We report the ionisation energy and electron affinity of 10 films that contain oxygen. Each value was calculated with r2SCAN, as implemented in VASP.

```
crystal          crystal structure    film  ionisation energy (eV)  electron affinity (eV)
BiVO4(110)                I4_1/amd  10.3 Å                     7.9                   5.125
GaSiO3(11-20)                P-31m   7.0 Å                     7.6                   3.807
TaCrO4(110)                 I4_1md   7.0 Å                     6.9                   5.233
Y2O3(0001)                   P-3m1   5.8 Å                     6.6                   2.134
ZrTiO4(001)                   C2/m  21.7 Å                     6.5                   3.447
Li3Al2GaO6(010)               C2/m   8.5 Å                     6.3                   2.180
NaNO2(110)                    Imm2  11.9 Å                     6.0                   3.229
MgSiO3(001)                   C2/c   4.9 Å                     6.0                   1.937
SrHfO3(001)                   Pnma   5.7 Å                     5.4                   1.750
BaCuO2(001)                   Cmcm   8.0 Å                     3.7                   2.911
```

Values of the electron affinity lie between 1.750 eV, for SrHfO3(001), and 5.233 eV, for TaCrO4(110). A higher ionisation energy is, in most cases, accompanied by a larger electron affinity. Y2O3(0001) departs from this trend. Its ionisation energy is higher than that of NaNO2(110) (6.6 eV against 6.0 eV), yet its electron affinity is smaller (2.134 eV against 3.229 eV).